This table holds calculated band gaps for 6 crystals of space group R3m that contain sulfur. The method was rSCAN, and the program was VASP. Relaxation of the structures preceded these runs and used r2SCAN. The column of mean atomic mass needs no calculation. The formula fixes it.

| crystal | mean atomic mass (u) | band gap (eV) |
|---|---|---|
| SnPb4TeS4 | 120.3 | 0.549 |
| ZnPbTeS | 108.1 | 1.040 |
| CdPbSeS | 107.7 | 0.941 |
| ZnHgTeS | 106.4 | 0.000 |
| ZnCuTeS | 72.1 | 0.000 |
| Zn2CdHgS4 | 71.5 | 1.036 |

Plotted against the band gap, the mean atomic mass shows no clear pattern. ZnPbTeS and Zn2CdHgS4 nearly match in band gap (1.040 eV, 1.036 eV). In mean atomic mass they are well apart (108.1 u, 71.5 u). Among the 3 crystals that contain lead, the mean band gap is 0.843 eV. Among the others it is 0.345 eV.